**Values of substitution energy and density of states near the Fermi level in point defects in crystals that contain tin**

This table covers 8 point defects in crystals that contain tin. Their substitution energy and density of states near the Fermi level were obtained from calculations with rVV10 in the unnamed plane-wave code.

| crystal | crystal structure | defect | substitution energy (eV) | DOS within 0.4 eV of the Fermi level (states/eV per atom) |
|---|---|---|---|---|
| CuSnO2 | P4mm | Sb-doped, cell of 32 atoms | −1.96 | 0.25 |
| WMoSn2S8 | Pmm2 | Al-doped, cell of 24 atoms | −1.19 | 0.38 |
| ZrSnTe4 | P-3m1 | Al-doped, cell of 24 atoms | −0.55 | 0.45 |
| GeSn6C5 | P3m1 | N-doped, cell of 36 atoms | −0.48 | 0.27 |
| PtSnSe4 | P-3m1 | Ga-doped, cell of 24 atoms | −0.04 | 0.22 |
| Ta2Sn3Se10 | C2/m | Bi-doped, cell of 30 atoms | 0.45 | 0.34 |
| Hf2TaSnS8 | P3m1 | Ti-doped, cell of 48 atoms | 0.84 | 0.24 |
| Sn2TeSeS2 | Cm | P-doped, cell of 24 atoms | 1.20 | 0.35 |

Across the table, the substitution energy and the density of states near the Fermi level vary without a recognizable connection. The 3 crystals that contain selenium have a mean substitution energy of 0.54 eV. For the others, the mean is −0.67 eV. P-doped Sn2TeSeS2 shows the highest substitution energy in the table (1.20 eV), while Sb-doped CuSnO2 shows the lowest substitution energy (−1.96 eV). All defects are treated as neutral. Their energies are given for exchange of atoms with the pure elements.